# Point defects in crystals that contain copper, density of states near the Fermi level and substitution energy from calculation

Calculations with r2SCAN in VASP give the density of states near the Fermi level and substitution energy of the 9 point defects in crystals that contain copper shown in the table.

| crystal | crystal structure | defect | DOS within 0.4 eV of the Fermi level (states/eV per atom) | substitution energy (eV) |
|---|---|---|---|---|
| GaCu6Sn | P-6m2 | Hg-doped, cell of 48 atoms | 0.271 | 0.705 |
| SrCu2As2 | I4/mmm | Zn-doped, cell of 25 atoms | 0.371 | 0.006 |
| V3Cu2 | I4/mmm | Pd-doped, cell of 25 atoms | 0.752 | -0.704 |
| AlCuPt2 | P4/mmm | Zn-doped, cell of 32 atoms | 0.223 | 1.141 |
| Cu3SbSe4 | Pmn2_1 | Te-doped, cell of 32 atoms | 0.352 | 0.411 |
| CaCuO2 | P4/mmm | S-doped, cell of 32 atoms | 0.183 | 3.189 |
| Al3NiCu | P-3m1 | Li-doped, cell of 30 atoms | 0.191 | 0.801 |
| Al5Cu | P-3m1 | Ge-doped, cell of 24 atoms | 0.365 | 0.622 |
| TiAlCu2 | Heusler | Ta-doped, cell of 32 atoms | 0.416 | 1.118 |

The substitution energy ranges from -0.704 eV for Pd-doped V3Cu2 to 3.189 eV for S-doped CaCuO2. The substitution energy broadly runs against the density of states near the Fermi level: crystals whose density of states near the Fermi level is higher mostly have a lower substitution energy. Although the density of states near the Fermi level of Ta-doped TiAlCu2 is higher than that of Te-doped Cu3SbSe4 (0.416 states/eV per atom against 0.352 states/eV per atom), its substitution energy is higher (1.118 eV against 0.411 eV).